**How crystals of space group Fm-3m compare in minimum direct gaps**

None of the numbers below were measured. The minimum direct gaps of these 19 crystals of space group Fm-3m were calculated with PBE in FLEUR. For the geometry, an earlier relaxation with PBEsol was used. One property here is not a result of the calculations at all: the mean atomic mass follows from the formula alone.

| crystal | mean atomic mass (u) | minimum direct gap (eV) |
|---|---|---|
| TaPb2BiO6 | 90 | 0.885 |
| MgZnTl2H6 | 50 | 0.977 |
| K3P | 37 | 1.085 |
| La2AlBiO6 | 61 | 1.087 |
| Cs2TaNbO6 | 64 | 1.616 |
| K2TaNbO6 | 45 | 1.869 |
| BaTi2PbO6 | 54 | 1.945 |
| Li2TaNbO6 | 38 | 2.050 |
| Cs2TiCl6 | 58 | 2.298 |
| Ba2ZnMoO6 | 53 | 2.413 |
| LuNbPb2O6 | 78 | 2.443 |
| ScNbPb2O6 | 65 | 2.631 |
| TiSnPb2O6 | 68 | 2.649 |
| Cs2NaAlH6 | 32 | 2.763 |
| KLaHf2O6 | 63 | 2.780 |
| Ba2TaAlO6 | 58 | 3.734 |
| SrCaHf2O6 | 58 | 3.792 |
| KNa2ScF6 | 24 | 5.159 |
| Cs3AlF6 | 54 | 6.673 |

Sorting the crystals by minimum direct gap does not bring any clear order to their mean atomic masses. One caution applies here. Whether every one of these crystals can be made is not something such calculations reveal, and some are known only on paper.